# Calculated formation energy, effective electron mass, band gap and mean nearest-neighbour distance of crystals that contain caesium

Quantum ESPRESSO 7.5 was used with PBEsol to calculate the formation energy, effective electron mass, band gap and mean nearest-neighbour distance of the 9 crystals that contain caesium tabulated below.

| crystal | formation energy (eV/atom) | electron mass (mₑ) | band gap (eV) | mean nearest-neighbour distance (Å) |
|---|---|---|---|---|
| Cs3NaCl4 (Pm-3m) | -1.895 | 0.5 | 4.068 | 3.358 |
| Cs3RbAs4O8 (Pm) | -1.511 | 2.4 | 3.711 | 2.062 |
| Cs2PNO6 (Pm) | -1.609 | 1.0 | 3.074 | 1.698 |
| CsZnCl3 (R-3m) | -1.559 | 0.4 | 3.020 | 2.674 |
| CsRbSCl6 (P4_2/mmc) | -1.133 | 0.6 | 2.191 | 2.587 |
| Cs3AuSe (P6_3/mmc) | -0.532 | 0.6 | 1.824 | 3.477 |
| Cs3RbO4 (C2) | -1.084 | 0.6 | 1.728 | 2.174 |
| CsAu2Cl3 (Cmcm) | -0.687 | 0.6 | 1.635 | 2.645 |
| CsAlSe2 (Fd-3m) | -0.814 | 0.2 | 0.530 | 2.842 |

There is a broad tendency for a larger mean nearest-neighbour distance to go with a smaller effective electron mass. One counter-example is Cs3AuSe, whose mean nearest-neighbour distance of 3.477 Å is larger than the 2.674 Å of CsZnCl3. Even so, its effective electron mass is larger, at 0.6 mₑ compared with 0.4 mₑ. At 3.477 Å, the mean nearest-neighbour distance of Cs3AuSe is the largest in the table, whereas that of Cs2PNO6, at 1.698 Å, is the smallest.

Whether each of these crystals can be made is not shown by the calculations, and some of them exist only on paper.